Calculations with PBEsol in SIESTA 5.4.2 gave density and mean nearest-neighbour distance for 12 crystals that contain sulfur, as tabulated below.

| crystal | density (g/cm³) | mean nearest-neighbour distance (Å) |
|---|---|---|
| RuS2 (rutile) | 5.340 | 2.3098 |
| GaCuTeS (Pmm2) | 5.383 | 2.3739 |
| La4S3O3 (P2/m) | 5.513 | 2.5481 |
| KLuS2 (R-3m) | 4.804 | 2.7988 |
| Mg5Te2S3 (I-4m2) | 2.930 | 2.5738 |
| PbS (P4_2/mmc) | 6.261 | 2.8173 |
| ReTeS (F-43m) | 9.032 | 2.4976 |
| Na3PS4 (P-42_1c) | 2.268 | 2.3611 |
| MgSnS2 (P4/mmm) | 4.051 | 2.7649 |
| Mg3ZnSe2S2 (Cmmm) | 3.960 | 2.6188 |
| Mg4ZnS5 (C2/m) | 3.076 | 2.5743 |
| CaCu2S2 (P-3m1) | 4.599 | 2.4406 |

Values of density range from 2.268 g/cm³ for Na3PS4 to 9.032 g/cm³ for ReTeS. Knowing density gives no clear indication of mean nearest-neighbour distance for these crystals. The 4 entries that contain magnesium have an average density of 3.504 g/cm³, compared with 5.400 g/cm³ for all other entries.